Here are the net spin moment per atom, band gap and density I calculated for 7 crystals that contain oxygen, using PBEsol as implemented in VASP.

| crystal | structure | net moment per atom (μB) | band gap (eV) | density (g/cm³) |
|---|---|---|---|---|
| FeCoBi2O6 | P4mm | 0.417 | 0.00 | 8.9 |
| NaLaTaFeO6 | F-43m | 0.100 | 0.00 | 7.3 |
| CoO | R-3m | 0.000 | 0.00 | 7.1 |
| LaCrTeO6 | P-31m | 0.222 | 0.00 | 5.6 |
| SrMnCO2 | Pmmm | 0.000 | 0.00 | 5.5 |
| NiAs2O4 | P4_2/mbc | 0.286 | 0.59 | 4.8 |
| LiVPO5 | Aem2 | 0.125 | 0.61 | 3.2 |

The band gap tends to move opposite to the density, in the sense that crystals whose density is higher mostly have a smaller band gap. FeCoBi2O6 comes out with the highest density in the table (8.9 g/cm³), and LiVPO5 with the lowest density (3.2 g/cm³).